# Comparing electron affinity, band gap and ionisation energy in films that contain selenium

Let me start with what is in the table: 11 films that contain selenium and their electron affinity, band gap and ionisation energy, each value from a VASP calculation with LDA. For the structures, we used ones already relaxed with r2SCAN, a separate method from the one used here.

```
crystal	crystal structure	film	electron affinity (eV)	band gap (eV)	ionisation energy (eV)
InAgSe2(110)	I-42d	4.3 Å	4.3	1.794	6.10
In2CuAsSe2(100)	I-4m2	4.2 Å	4.6	0.470	5.03
InCuSe2(110)	I-42d	6.1 Å	4.7	0.719	5.42
ZnCd2Te2Se(010)	Imm2	4.4 Å	4.1	1.399	5.45
Mg4Se3S(11-20)	P-6m2	4.5 Å	3.6	2.484	6.08
LiGaSe2(110)	I-42d	10.4 Å	4.0	2.219	6.18
BeSe(110)	zinc blende	9.2 Å	4.1	2.111	6.16
ThSeO(100)	P4/nmm	8.0 Å	3.2	1.703	4.89
Cd2TeSe(100)	Pmn2_1	8.9 Å	4.4	1.256	5.70
CdHgTeSe(11-20)	P3m1	6.8 Å	4.5	1.189	5.72
Ge2TeSe(010)	Cm	6.1 Å	4.5	0.764	5.31
```

There's a trend here: go to a higher ionisation energy and the band gap tends to be larger too. One exception is InCuSe2(110) against ThSeO(100): InCuSe2(110) has the higher ionisation energy (5.42 eV against 4.89 eV), yet its band gap is smaller, 0.719 eV against 1.703 eV.